For 15 crystals that contain tantalum we ran rSCAN calculations in VASP. The table shows the resulting densities of states near the Fermi level. Structure relaxation was done beforehand, using PBE. We list the mean atomic mass for reference. It is obtained from the formula alone.

\begin{tabular}{lrrr}
\hline
crystal & structure & DOS within 0.2 eV of the Fermi level (states/eV per atom) & mean atomic mass (u) \\
\hline
Ta2Co & I4/mcm & 0.845 & 140 \\
Ta3Ga2 & P4/mbm & 0.306 & 136 \\
Ta6Si2B & P-62m & 0.937 & 128 \\
ScTaFe3Pt3 & P-4m2 & 0.396 & 122 \\
TaNbV & Imma & 0.905 & 108 \\
Ta3WN4 & P2/m & 0.342 & 98 \\
TaN & wurtzite & 0.192 & 97 \\
TaWC2 & R-3m & 0.377 & 97 \\
TaC & P6\_3mc & 0.344 & 96 \\
TaRe2Mo2P5 & Amm2 & 0.476 & 90 \\
ZrTa4C5 & R-3m & 0.268 & 88 \\
TaMoN2 & P-6m2 & 0.573 & 76 \\
ScTaV4 & F-43m & 2.279 & 72 \\
TaWO4 & Cmmm & 0.482 & 71 \\
TaSiC2 & P3m1 & 0.187 & 58 \\
\hline
\end{tabular}

We do not see any clear link between density of states near the Fermi level and mean atomic mass for these crystals. ScTaV4 comes out on top in density of states near the Fermi level, at 2.279 states/eV per atom, while TaSiC2 sits at the bottom with 0.187 states/eV per atom.